**Degree of spin polarisation near the Fermi level, net spin moment per atom and density of states near the Fermi level of crystals of four elements: calculated values**

For 6 crystals of four elements, the degree of spin polarisation near the Fermi level, net spin moment per atom and density of states near the Fermi level were calculated with PW91, using PySCF. The results are collected in the following table. All structures used here had first been relaxed with PBE. The mean atomic mass listed in the table followed from the formula alone, not from the calculations.

```json
[
  {"crystal": "Cs2IrI3Cl3", "structure": "R3m", "degree of spin polarisation (%)": 80.09, "mean atomic mass (u)": 105, "net moment per atom (μB)": 0.1, "DOS within 0.2 eV of the Fermi level (states/eV per atom)": 0.8},
  {"crystal": "Cs2RhI3Cl3", "structure": "R3m", "degree of spin polarisation (%)": 64.25, "mean atomic mass (u)": 95, "net moment per atom (μB)": 0.1, "DOS within 0.2 eV of the Fermi level (states/eV per atom)": 1.0},
  {"crystal": "Mn2Al2GaPb", "structure": "P4mm", "degree of spin polarisation (%)": 16.05, "mean atomic mass (u)": 73, "net moment per atom (μB)": 0.7, "DOS within 0.2 eV of the Fermi level (states/eV per atom)": 0.5},
  {"crystal": "Sr2FePtO6", "structure": "P4/mmm", "degree of spin polarisation (%)": 36.68, "mean atomic mass (u)": 52, "net moment per atom (μB)": 0.5, "DOS within 0.2 eV of the Fermi level (states/eV per atom)": 0.5},
  {"crystal": "Sr2MnPtO6", "structure": "P4/mmm", "degree of spin polarisation (%)": 16.66, "mean atomic mass (u)": 52, "net moment per atom (μB)": 0.3, "DOS within 0.2 eV of the Fermi level (states/eV per atom)": 0.6},
  {"crystal": "Mn2Al2GaGe", "structure": "P4mm", "degree of spin polarisation (%)": 11.44, "mean atomic mass (u)": 51, "net moment per atom (μB)": 0.7, "DOS within 0.2 eV of the Fermi level (states/eV per atom)": 0.3}
]
```

The degree of spin polarisation near the Fermi level and the net spin moment per atom largely ran against each other: a higher degree of spin polarisation near the Fermi level usually came with a smaller net spin moment per atom. One exception was Sr2FePtO6: its degree of spin polarisation near the Fermi level was higher than that of Sr2MnPtO6 (36.68 % against 16.66 %), yet its net spin moment per atom, 0.5 μB, was larger than the 0.3 μB of Sr2MnPtO6. The values of the degree of spin polarisation near the Fermi level spanned the range between Mn2Al2GaGe, with 11.44 %, and Cs2IrI3Cl3, with 80.09 %.